Calculated maximum zone-centre phonon frequency without LO shift, minimum optical phonon frequency and density are given here for 10 crystals that contain indium. The method is LDA, and the program is CP2K.

| crystal | max. phonon at Γ, no LO shift (cm⁻¹) | min. optical phonon at Γ (cm⁻¹) | density (g/cm³) |
|---|---|---|---|
| AlIn2AsN2 (P3m1) | 612 | 28.4 | 6.0 |
| In2SbAs (P3m1) | 211 | 33.3 | 5.8 |
| Ga3In2As5 (I-4m2) | 268 | 44.5 | 5.6 |
| YInAg2Se4 (I-4) | 226 | 19.3 | 5.6 |
| AlIn2SbAs2 (P3m1) | 312 | 34.9 | 5.3 |
| Rb2GaInSe4 (I-42m) | 254 | 63.6 | 5.1 |
| Al2InAs2N (I-4m2) | 442 | 56.2 | 5.0 |
| AlInAs2 (P-4m2) | 353 | 69.4 | 4.9 |
| Al2InSbAs2 (Imm2) | 351 | 53.8 | 4.7 |
| GaIn2P3 (I-4m2) | 351 | 63.3 | 4.7 |

In most pairs of crystals, the one with the higher density has the lower minimum optical phonon frequency. The tendency fails for Rb2GaInSe4 and Al2InSbAs2. The density is 5.1 g/cm³ for Rb2GaInSe4 and 4.7 g/cm³ for Al2InSbAs2. The minimum optical phonon frequency is 63.6 cm⁻¹ for Rb2GaInSe4 and 53.8 cm⁻¹ for Al2InSbAs2, so that of Rb2GaInSe4 is higher.